**Crystals with the Heusler structure and their calculated density of states near the Fermi level, lattice parameter a and Fermi velocity**

For each of 8 crystals with the Heusler structure, the workflow calculated the density of states near the Fermi level, lattice parameter a and Fermi velocity with PBEsol, using GPAW. The results are collected in the following table.

```
crystal  DOS within 0.2 eV of the Fermi level (states/eV per atom)  a (Å)  mean Fermi velocity (×10⁵ m/s)
Ta2OsW                                                        0.27  6.359                             4.9
Ta2OsMo                                                       0.28  6.344                             5.3
NbGaNi2                                                       0.61  5.915                             3.3
TiNbSi2                                                       1.03  6.211                             3.4
ScZn2Ru                                                       1.05  6.191                             3.4
Ni2ReSi                                                       1.18  5.741                             2.5
Ni2RuSn                                                       1.23  5.970                             1.6
Cd2RhW                                                        1.91  6.414                             1.6
```

Across the table, crystals with a higher density of states near the Fermi level mostly have a lower Fermi velocity, although the link is not strict. A counterexample appears with ScZn2Ru and NbGaNi2: with 1.05 states/eV per atom against 0.61 states/eV per atom, ScZn2Ru has the higher density of states near the Fermi level, and still its Fermi velocity is higher, at 3.4 ×10⁵ m/s compared with 3.3 ×10⁵ m/s.